For 8 crystals that contain aluminium we calculated the minimum direct gaps with G0W0@r2SCAN, using VASP, and the results are collected in the following table. The crystal structures had been relaxed with r2SCAN before these calculations. Unlike the other columns, the mean atomic mass is not calculated here but taken from the formula. Whether all of these crystals can be made is not something these calculations can answer, and some of them have so far only been described on paper.

| crystal | minimum direct gap (eV) | mean atomic mass (u) |
|---|---|---|
| Ca2TaAlO6 (Fm-3m) | 5.779 | 38.4 |
| Al2Ga3N5 (Imm2) | 4.015 | 33.3 |
| Sc2AlIn2N5 (R-3m) | 2.848 | 41.7 |
| Al6SbAsP4 (C222) | 1.953 | 40.2 |
| GaAlAs2 (P3m1) | 1.809 | 61.6 |
| AlGa4In3N8 (Pm) | 1.736 | 47.6 |
| AlIn2N3 (Imm2) | 1.503 | 49.8 |
| AlGa4In3As8 (Pm) | 0.759 | 78.1 |

Ca2TaAlO6 has the largest minimum direct gap here, 5.779 eV, while AlGa4In3As8 has the smallest minimum direct gap, 0.759 eV. On the whole, the minimum direct gap goes down as the mean atomic mass goes up: where the mean atomic mass is higher, the minimum direct gap tends to be smaller. Ca2TaAlO6 and Al2Ga3N5 go against this. Although Ca2TaAlO6 has the higher mean atomic mass of the two, 38.4 u against 33.3 u, its minimum direct gap is larger, 5.779 eV against 4.015 eV. If we split the table, the 4 crystals that contain indium come to a mean minimum direct gap of 1.712 eV, compared with 3.389 eV for the others.